The density, mean nearest-neighbour distance and formation energy of crystals that contain molybdenum

Each row of the table is one of 17 crystals that contain molybdenum. The columns give the density, mean nearest-neighbour distance and formation energy from PET-OMAD-S calculations. UPET 0.3.1 was used for all of them.

```
crystal     structure  density (g/cm³)  mean nearest-neighbour distance (Å)  formation energy (eV/atom)
Ti2TaVMo2        Imm2            9.008                                2.687                      0.1144
WMo              Pmm2           14.968                                2.720                     −0.0035
NbMo2            Fmmm            9.866                                2.703                     −0.0483
Mo6SbTe8          R-3            7.864                                2.731                     −0.1358
Al5Mo            R-3c            4.213                                2.704                     −0.2305
TiRu2Mo        P4/mmm           10.110                                2.614                     −0.2698
MoSiAs         P4/nmm            7.305                                2.555                     −0.3679
WMoN2            Imm2           12.788                                2.159                     −0.4242
HfTiMo2Si8         Pm            6.220                                2.504                     −0.4590
Ta2Nb3MoC6       P3m1           10.305                                2.203                     −0.5278
NbMoSi4          C2/m            6.022                                2.625                     −0.5784
TiRuMo2N2        Imm2            8.874                                2.067                     −0.5835
CaMgMo2N6          Cm            4.086                                1.811                     −0.6259
LiMo6Se8          R-3            6.859                                2.521                     −0.6283
HfMoSi           Pnma           10.341                                2.568                     −0.7456
TaMoCN             Cm           12.041                                2.161                     −0.7517
TiMoCN            R3m            7.200                                2.107                     −0.8706
```

Of all crystals in the table, Ti2TaVMo2 has the highest formation energy, at 0.1144 eV/atom. The lowest formation energy belongs to TiMoCN, at −0.8706 eV/atom. A larger mean nearest-neighbour distance usually means a higher formation energy in this table. The link is a tendency, not an exact one.

HfMoSi and WMoN2 do not fit the tendency. HfMoSi has a larger mean nearest-neighbour distance (2.568 Å, against 2.159 Å for WMoN2). Its formation energy is lower all the same (−0.7456 eV/atom, against −0.4242 eV/atom). Split the table into two groups. The 3 crystals that contain carbon average −0.7167 eV/atom in formation energy. The rest average −0.3562 eV/atom.